The values in this table are calculated transverse speed of sound, elastic constant C12 and Young's modulus for 9 crystals of three elements, obtained with SevenNet-l3i5 as implemented in SevenNet.

\begin{tabular}{lrrrr}
\hline
crystal & structure & transverse speed of sound (km/s) & C12 (GPa) & Young's modulus (GPa) \\
\hline
Cs2AuF4 & I4/mmm & 1.207 & 17.2 & 22.7 \\
AlInAu & half-Heusler & 1.071 & 75.3 & 28.4 \\
AgAuSn2 & P3m1 & 1.144 & 60.1 & 34.8 \\
Rb2Zr2O5 & P4/mmm & 2.810 & 129.3 & 95.8 \\
ZrPtGe & half-Heusler & 1.875 & 132.1 & 97.3 \\
Ti3NbCo8 & R3m & 2.820 & 139.4 & 169.6 \\
TiAl3N4 & P-43m & 4.563 & 124.8 & 185.3 \\
Hf4CrN5 & I4/m & 2.503 & 221.7 & 207.3 \\
HfNb2C3 & P-3m1 & 4.200 & 151.1 & 413.1 \\
\hline
\end{tabular}

Of all entries, HfNb2C3 has the highest Young's modulus (413.1 GPa) and Cs2AuF4 the lowest (22.7 GPa). Across the table, the elastic constant C12 tends to be higher in crystals whose Young's modulus is higher. TiAl3N4 departs from this pattern relative to ZrPtGe. Its Young's modulus is higher, 185.3 GPa against 97.3 GPa, while its elastic constant C12 is lower, 124.8 GPa against 132.1 GPa. Averaged over the 3 crystals that contain gold, the Young's modulus is 28.6 GPa. For the rest it is 194.7 GPa.